Results for point defects in crystals that contain indium: change in volume per atom and distance to the site's neighbours

This table collects the change in volume per atom and distance to the site's neighbours of 11 point defects in crystals that contain indium. Each value was calculated in VASP 6.6.1 with PBEsol.

```
crystal,crystal structure,defect,change in volume (%),mean distance to neighbours (Å)
Ga2InAs3,Pmm2,16.7% C,-10.071,2.071
GaInSbAs,P3m1,"Hg-doped, cell of 36 atoms",0.770,2.712
LaInPd2,P6_3/mmc,"Pb-doped, cell of 32 atoms",0.354,2.826
In6AsN5,R3,8.33% Ti,-1.495,1.963
Al4GaInAs6,C222,"Sb-doped, cell of 24 atoms",2.140,2.618
AlInBiAs,R3m,14.3% Se,-1.096,2.653
ZnIn4CdS8,I-4m2,"Sn-doped, cell of 28 atoms",0.728,2.655
Sc6AlInC2,P4/mmm,"Ti-doped, cell of 30 atoms",-1.317,2.123
InSb,I-4m2,"12.5% Sn, +1% biaxial strain in the (001) plane",1.221,2.890
Sc3In2N5,R-3m,"Si-doped, cell of 30 atoms",-2.894,2.025
Ga3InO6,Cm,5.56% N,-1.396,1.895
```

The distance to the site's neighbours ranges from 1.895 Å for Ga3InO6 with 5.56% N to 2.890 Å for InSb with 12.5% Sn. The table shows a tendency for the change in volume per atom to be larger in crystals whose distance to the site's neighbours is larger. One counterexample is Pb-doped LaInPd2, whose distance to the site's neighbours of 2.826 Å is larger than that of Sb-doped Al4GaInAs6 (2.618 Å). Its change in volume per atom of 0.354 % is nevertheless smaller than the 2.140 % found for Sb-doped Al4GaInAs6. A further exception is Ga2InAs3 with 16.7% C against Ga3InO6 with 5.56% N: its distance to the site's neighbours is larger (2.071 Å against 1.895 Å), yet its change in volume per atom is smaller (-10.071 % against -1.396 %).